This brief covers 15 point defects in crystals that contain tungsten. Their maximum gap near the Fermi level and outward shift of the neighbours, as listed in the table, were calculated with PBE+D3(BJ) in VASP 6.6.1.

| crystal | crystal structure | defect | max. gap near the Fermi level (eV) | mean outward shift of neighbours (Å) |
|---|---|---|---|---|
| WSeS | P-6m2 | Se-on-S antisite, cell of 24 atoms | 0.8 | 0.026 |
| WMo3S8 | Pmm2 | W-on-Mo antisite (site 1 of 3), cell of 24 atoms | 0.8 | 0.002 |
| W2SeS3 | P3m1 | S-on-Se antisite (site 1 of 2), cell of 36 atoms | 0.7 | -0.030 |
| WMo3Se4S4 | Pm | Se-on-S antisite (site 2 of 4), cell of 24 atoms | 0.7 | 0.022 |
| W4Se7S | P3m1 | Se vacancy (site 3 of 7), cell of 35 atoms | 0.6 | -0.080 |
| W3MoSe8 | Pmm2 | Se vacancy (site 1 of 4), cell of 23 atoms | 0.5 | -0.079 |
| WMoTeS3 | Imm2 | S-on-Te antisite, cell of 24 atoms | 0.5 | -0.054 |
| W2Mo2SeS7 | Cm | Se-on-W antisite (next to 6 S), cell of 24 atoms | 0.5 | 0.071 |
| W2Mo2Se3S5 | P3m1 | W-on-Mo antisite (site 1 of 2), cell of 36 atoms | 0.4 | 0.000 |
| W2TeS3 | P3m1 | Te vacancy, cell of 23 atoms | 0.4 | -0.090 |
| WMoTeSe3 | P3m1 | Te-on-Mo antisite, cell of 24 atoms | 0.4 | 0.141 |
| W3MoS8 | Pmm2 | S-on-W antisite (site 1 of 3), cell of 24 atoms | 0.3 | 0.016 |
| W4TeS7 | P3m1 | W vacancy (site 3 of 4), cell of 35 atoms | 0.3 | 0.041 |
| W3MoSe4S4 | P3m1 | Se vacancy (site 2 of 4), cell of 35 atoms | 0.3 | -0.061 |
| W2Se3S | P3m1 | S-on-W antisite (next to 6 Se), cell of 24 atoms | 0.2 | 0.030 |

The largest outward shift of the neighbours in the table belongs to the Te-on-Mo antisite in WMoTeSe3 (0.141 Å). The smallest belongs to the Te vacancy in W2TeS3 (-0.090 Å). The outward shift of the neighbours and the maximum gap near the Fermi level of these crystals do not appear to be related in any systematic way.